Poisson's ratio, elastic constant C44, volume per atom and elastic constant C12 for a set of crystals that contain vanadium

The table below lists the Poisson's ratio, elastic constant C44, volume per atom and elastic constant C12 of 18 crystals that contain vanadium, all calculated with PET-OMat-S in UPET.

```
crystal,Poisson's ratio,C44 (GPa),volume per atom (Å³),C12 (GPa)
HfTaVC2 (R3m),0.249,123.0,12.6,115
Hf6VSiC4 (P-6m2),0.232,104.9,14.8,90
VGa3O7 (R3m),0.328,53.2,12.5,86
TiV2W (Heusler),0.410,26.7,14.9,143
V6GaPb (Pm-3),0.436,12.8,14.9,118
Ti2VSiC4 (P3m1),0.336,59.7,12.1,128
VBO3 (R-3c),0.315,68.5,9.4,153
V3Fe3Co2 (P-4m2),0.318,98.2,11.8,107
VRuSb (half-Heusler),0.387,34.4,18.4,126
VCo2 (CdI2 type),0.418,32.5,11.4,147
V6PtSi (Pm-3),0.298,69.8,13.4,105
VMn4Cr2W (R-3m),0.300,102.7,11.9,154
VMo3 (Fm-3m),0.327,74.0,15.1,151
LiVSe2 (R-3m),0.348,28.7,18.6,56
Zr2VCN2 (P-3m1),0.239,166.2,11.4,138
Ta2VOs (Heusler),0.328,83.2,15.9,167
VCo2Pb (Heusler),0.391,57.7,14.4,133
TaVC2 (R-3m),0.237,203.0,10.2,165
```

The highest Poisson's ratio in this table is that of V6GaPb, 0.436, while the lowest is that of Hf6VSiC4, 0.232. In most cases, a crystal whose elastic constant C44 is higher has a lower Poisson's ratio.

Not every pair follows this. The Poisson's ratio of V3Fe3Co2 (0.318) is higher than that of V6PtSi (0.298), even though V3Fe3Co2 has a higher elastic constant C44, 98.2 GPa against 69.8 GPa. Splitting the table in two is useful here: the 5 crystals that contain carbon average 0.259 in Poisson's ratio, and the others average 0.354.